### The formation energy, effective hole mass and band gap of crystals of three elements

For 15 crystals of three elements, the formation energy, effective hole mass and band gap were calculated with r2SCAN using VASP, and the results are gathered in the following table. Unlike the other columns, the mean atomic mass is not calculated but simply follows from the formula of each crystal.

```
crystal       structure  formation energy (eV/atom)  mean atomic mass (u)  hole mass (mₑ)  band gap (eV)
YAlO3              R-3c                       -3.68                 32.78            0.97            5.7
Si14GeSn             Cm                        0.04                 36.53            0.22            0.5
Sr3Mn2O8           R-3m                       -2.56                 38.52            2.22            1.6
CaZn5O6            P3m1                       -1.84                 38.58            0.96            1.2
TiWO5                Pm                       -2.65                 44.53            1.95            1.7
AlIn7N8              Cm                       -0.29                 58.92            0.21            0.5
NbFeP      half-Heusler                       -0.64                 59.91            0.87            0.7
MgZnSe2           I-42d                       -1.15                 61.91            0.42            2.6
LiInSe2           P-4m2                       -1.05                 69.93            0.49            1.7
GeSn6C5            P31m                        0.70                 70.41            0.15            0.4
Sr2HfSe4         I4/mmm                       -1.88                 95.66            0.66            0.6
Ga3In5Te8            C2                       -0.36                112.75            0.28            0.4
ZnCd3Te4             Pm                       -0.55                114.13            0.27            1.2
LaTlSe2            R-3m                       -1.68                125.31            0.36            2.0
La3Au3As4         I-43d                       -1.08                130.73            1.24            0.8
```

On the whole, crystals with a higher formation energy tend to have a smaller effective hole mass, although the tendency is not without exceptions. An exception can be seen in NbFeP compared with LaTlSe2, since NbFeP has a higher formation energy (-0.64 eV/atom as opposed to -1.68 eV/atom) but a larger effective hole mass (0.87 mₑ as opposed to 0.36 mₑ). Of all the crystals listed, Sr3Mn2O8 shows the largest effective hole mass (2.22 mₑ), while the smallest effective hole mass belongs to GeSn6C5 (0.15 mₑ). For the 4 crystals that contain oxygen, the effective hole mass averages 1.52 mₑ, whereas for the remaining crystals it averages 0.47 mₑ.